Results for crystals of space group Cmmm: density and minimum direct gap

For 13 crystals of space group Cmmm, the table gives the density and minimum direct gap as calculated with PBEsol in GPAW.

| crystal | density (g/cm³) | minimum direct gap (eV) |
|---|---|---|
| InTl2Cl3 | 6.6 | 1.261 |
| TiGe3O8 | 5.6 | 1.822 |
| SnPb3Te4 | 8.0 | 0.215 |
| AuAsF4 | 5.9 | 0.972 |
| Ba3Zr2HfO9 | 7.0 | 3.427 |
| ZrSiO4 | 4.9 | 1.444 |
| TiPbO4 | 7.3 | 0.838 |
| Zr3SiO8 | 5.2 | 2.508 |
| Rb2Ca2BrCl5 | 2.7 | 4.648 |
| SiGe3O8 | 5.7 | 2.211 |
| Cs2Ca2BrCl5 | 3.2 | 5.042 |
| Si3CO8 | 4.1 | 2.093 |
| InTl2Br3 | 7.1 | 1.058 |

With 8.0 g/cm³, SnPb3Te4 has the highest density of all, while the density of Rb2Ca2BrCl5, 2.7 g/cm³, is the lowest in the table. A higher density is, for the most part, accompanied by a smaller minimum direct gap. The tendency does not hold for Ba3Zr2HfO9 and ZrSiO4. Although Ba3Zr2HfO9 has a higher density (7.0 g/cm³, compared with 4.9 g/cm³), its minimum direct gap is larger: 3.427 eV against 1.444 eV.